### Computed density, formation energy and mean nearest-neighbour distance, crystals of space group P3_221

This table gives calculated density, formation energy and mean nearest-neighbour distance of 7 crystals of space group P3_221. The calculations were done with SevenNet-l3i5+D3(BJ) in SevenNet.

\begin{tabular}{lrrr}
\hline
crystal & density (g/cm³) & formation energy (eV/atom) & mean nearest-neighbour distance (Å) \\
\hline
SnO2 & 5.15 & -1.3734 & 1.969 \\
AlBiO4 & 5.67 & -1.5027 & 1.817 \\
AlSbO4 & 3.98 & -1.9020 & 1.784 \\
GeO2 & 4.21 & -1.6521 & 1.759 \\
AlAsO4 & 3.35 & -1.9883 & 1.714 \\
SiO2 & 2.64 & -2.8229 & 1.623 \\
AlNO4 & 2.79 & -1.0537 & 1.444 \\
\hline
\end{tabular}

At 1.969 Å, the mean nearest-neighbour distance of SnO2 is the largest in the table. At 1.444 Å, that of AlNO4 is the smallest. Density and mean nearest-neighbour distance mostly change together, with higher densities going along with larger mean nearest-neighbour distances. The trend does not always hold. AlBiO4 has a higher density than SnO2 (5.67 g/cm³ against 5.15 g/cm³), yet its mean nearest-neighbour distance is smaller: 1.817 Å compared with 1.969 Å. The values SiO2 1.623 Å, GeO2 1.759 Å, SnO2 1.969 Å show the mean nearest-neighbour distance rising at each step down the group.